The table lists the work function and density of states near the Fermi level of 18 films that contain chromium, calculated with PBEsol in the unnamed plane-wave code.

| crystal | crystal structure | film | work function (eV) | DOS within 0.2 eV of the Fermi level (states/eV per atom) |
|---|---|---|---|---|
| Mn2CrMoAs4(010) | – | 12 Å, Mo at the surface | 3.6 | 0.780 |
| Cr2N(10-10) | P-31m | 8.2 Å | 4.4 | 0.864 |
| HfCr2(10-10) | P6_3/mmc | 4.3 Å | 3.6 | 1.396 |
| ZrTi3CrN5(110) | I4mm | 6.4 Å | 3.0 | 0.363 |
| ZrCrCN(11-20) | P3m1 | 7.6 Å | 3.2 | 0.584 |
| Mn2CrFeAs4(010) | – | 12 Å, Fe at the surface | 4.0 | 0.710 |
| VMn2CrAs4(010) | – | 12 Å, V at the surface | 3.7 | 0.879 |
| CrAl(110) | P4/nmm | 12.6 Å | 4.7 | 0.697 |
| CrB(001) | Cmcm | 14.5 Å | 4.8 | 0.707 |
| CrNi3(100) | I4/mmm | 5.2 Å | 4.8 | 1.505 |
| CrB2(10-11) | P6/mmm | 5.8 Å | 5.1 | 0.601 |
| Ti2Cr2BiSb3(10-10) | – | 14 Å, Bi at the surface | 4.6 | 0.562 |
| CrCoSi2(001) | P2_1 | 9.0 Å | 4.0 | 0.633 |
| Cr2GaC(10-10) | P6_3/mmc | 12.3 Å | 4.0 | 0.774 |
| Ti2Cr2Sb3P(10-10) | – | 14 Å, P at the surface | 4.6 | 0.632 |
| VCr2As2I2(001) | C2/m | 6.1 Å | 4.2 | 0.441 |
| Mn2CrFePd2Si2(110) | – | 8 Å, Cr at the surface | 4.6 | 0.536 |
| VCrAs2(010) | Pmc2_1 | 18.5 Å | 3.4 | 0.728 |

At 5.1 eV, the work function of CrB2(10-11) is the largest in the set, and at 3.0 eV, that of ZrTi3CrN5(110) is the smallest. The work function does not follow the density of states near the Fermi level in any clear way here. For the rest of the table the mean work function is 4.2 eV, compared with 3.5 eV for the 3 crystals that contain nitrogen.